**Net spin moments per atom of crystals that contain fluorine**

Below are the net spin moments per atom of 8 crystals that contain fluorine. The values come from PBE+U calculations done in VASP, not from measurement. No calculation was needed for the mean atomic mass, which is given by the formula.

| crystal | net moment per atom (μB) | mean atomic mass (u) |
|---|---|---|
| TlFeF4 (C2/c) | 0.000 | 56 |
| KVF4 (Pmmn) | 0.000 | 28 |
| K2VCrF10 (Pmc2_1) | 0.214 | 27 |
| Rb2NaCo2F7 (Fmmm) | 0.000 | 37 |
| Rb2MnCrF10 (Pmc2_1) | 0.000 | 33 |
| Mn5B3O9F (Cm) | 0.278 | 26 |
| Ba2Ni7F18 (P-1) | 0.074 | 38 |
| Li2MgCrF7 (Ima2) | 0.273 | 20 |

In most cases, the crystal with the larger net spin moment per atom has the lower mean atomic mass. Against the tendency, the mean atomic mass of Ba2Ni7F18 is higher than that of KVF4 (38 u against 28 u), even though Ba2Ni7F18 has the larger net spin moment per atom (0.074 μB against 0.000 μB).

Keep in mind that a calculation like this cannot tell whether each of these crystals can be made, and some are known only on paper.